This memo covers 8 crystals of space group P6/mmm. Their Young's modulus, basal-plane product of resistivity and mean free path, Drude plasma energy and longitudinal speed of sound come from PBEsol calculations run in the unnamed plane-wave code and are given in the table that follows.

```
crystal   Young's modulus (GPa)  basal-plane product of resistivity and mean free path (×10⁻¹⁶ Ω m²)  Drude plasma energy (eV)  longitudinal speed of sound (km/s)
In2Ni3Au                    124                                                               11.504                      5.00                                 4.3
In2Ni3Ag                    111                                                               11.405                      5.03                                 4.5
Ni3AuSn2                    141                                                               20.671                      4.60                                 4.5
In2Ni3Sn                    145                                                               16.811                      5.01                                 4.8
Ni3Sn2Sb                    145                                                               11.469                      5.13                                 4.8
TaCu2                       233                                                               28.464                      4.86                                 5.0
YC2                         289                                                                5.775                      7.75                                 7.5
VB2                         599                                                                7.566                      6.17                                11.1
```

The table shows a positive tendency between longitudinal speed of sound and Young's modulus. A higher longitudinal speed of sound mostly comes with a higher Young's modulus. When In2Ni3Ag and In2Ni3Au are compared, the tendency is reversed: In2Ni3Ag has the higher longitudinal speed of sound, 4.5 km/s against 4.3 km/s, yet its Young's modulus is lower, 111 GPa against 124 GPa. The longitudinal speed of sound spans a range from 4.3 km/s for In2Ni3Au up to 11.1 km/s for VB2.